**Computed volume per atom and density of crystals that contain sulfur**

All 13 crystals that contain sulfur in the table were run through CP2K 2026.2 with rev-vdW-DF2 to obtain their volume per atom and density.

| crystal | structure | volume per atom (Å³) | density (g/cm³) |
|---|---|---|---|
| Pb2SeS | Amm2 | 28.81 | 7.6 |
| Nb3WSeS7 | P3m1 | 19.33 | 5.5 |
| Sn2SeS | Amm2 | 26.81 | 5.4 |
| In4Se3S | P3m1 | 29.44 | 5.1 |
| CaPbS2 | P4/mmm | 25.44 | 5.1 |
| CaBiS2F | P4/nmm | 21.94 | 5.0 |
| Mg2Sn2TeSe2S | Pmmm | 25.82 | 4.9 |
| Cu2WS4 | P-42m | 21.84 | 4.8 |
| HfSn3S8 | P-3m1 | 23.05 | 4.7 |
| CaYAsS | P4/mmm | 23.79 | 4.1 |
| CdSnS2 | P-6m2 | 31.55 | 3.9 |
| Al2CS | R-3m | 12.15 | 3.3 |
| K2SnAs2S6 | P-3 | 25.98 | 3.1 |

The highest density in the table belongs to Pb2SeS (7.6 g/cm³), the lowest density to K2SnAs2S6 (3.1 g/cm³). Across these crystals, volume per atom and density do not follow each other in any evident way. Density is the mean atomic mass divided by the volume per atom. With mass in u and volume in Å³, multiplying by 1.6605 gives g/cm³.